Crystals of space group R-3m that contain fluorine: Poisson's ratio, elastic constant C33 and lattice parameter c

Below are calculated values of Poisson's ratio, elastic constant C33 and lattice parameter c for 7 crystals of space group R-3m that contain fluorine. The calculations used PBE in GPAW.

| crystal | Poisson's ratio | C33 (GPa) | c (Å) |
|---|---|---|---|
| NaInF4 | 0.333 | 77.2 | 18.42 |
| NaYF4 | 0.258 | 60.9 | 19.15 |
| CaPbF4 | 0.341 | 108.2 | 19.94 |
| SrPbF4 | 0.325 | 96.4 | 20.51 |
| CsRbF2 | 0.290 | 35.0 | 20.60 |
| BaPbF4 | 0.334 | 89.5 | 21.11 |
| Cs2HF | 0.263 | 23.5 | 21.77 |

Sorting by Poisson's ratio roughly sorts by elastic constant C33 in the same direction. The match is not exact. NaInF4 has a higher Poisson's ratio than SrPbF4, at 0.333 against 0.325. Yet its elastic constant C33 is lower, at 77.2 GPa against 96.4 GPa. In the series CaPbF4 0.341, SrPbF4 0.325, BaPbF4 0.334, one element moves down its group of the periodic table. The Poisson's ratio does not change in one direction throughout. Split the table into the 3 crystals that contain lead and the rest. The mean Poisson's ratio is 0.333 for the first group and 0.286 for the second.